### Density of states near the Fermi level, formation energy and band gap for crystals of space group Cmmm

Calculations with PBE+D3(BJ) in GPAW supplied the density of states near the Fermi level, formation energy and band gap shown here for 11 crystals of space group Cmmm.

| crystal | DOS within 0.2 eV of the Fermi level (states/eV per atom) | formation energy (eV/atom) | band gap (eV) |
|---|---|---|---|
| TiSiN2F2 | 0.41 | -1.55 | 0.000 |
| VSbCl8 | 0.44 | -0.88 | 0.000 |
| Ni2Ir3Si3Ge2 | 0.35 | -0.32 | 0.000 |
| OsI2Cl2 | 0.90 | -0.40 | 0.000 |
| Ni2Ru3Si3Ge2 | 0.32 | -0.46 | 0.000 |
| AlCuH4 | 0.02 | 0.12 | 0.000 |
| NbSbH8 | 0.29 | 0.35 | 0.000 |
| Co3Ni2Si3Ge2 | 0.55 | -0.36 | 0.000 |
| Ni2Pt3Si3Ge2 | 0.41 | -0.29 | 0.000 |
| GaAuBr4 | 0.18 | -0.59 | 0.000 |
| OsI2Br2 | 0.90 | -0.30 | 0.000 |

Values of formation energy range from -1.55 eV/atom for TiSiN2F2 up to 0.35 eV/atom for NbSbH8. Sorted by density of states near the Fermi level, the crystals fall in no recognizable order of formation energy.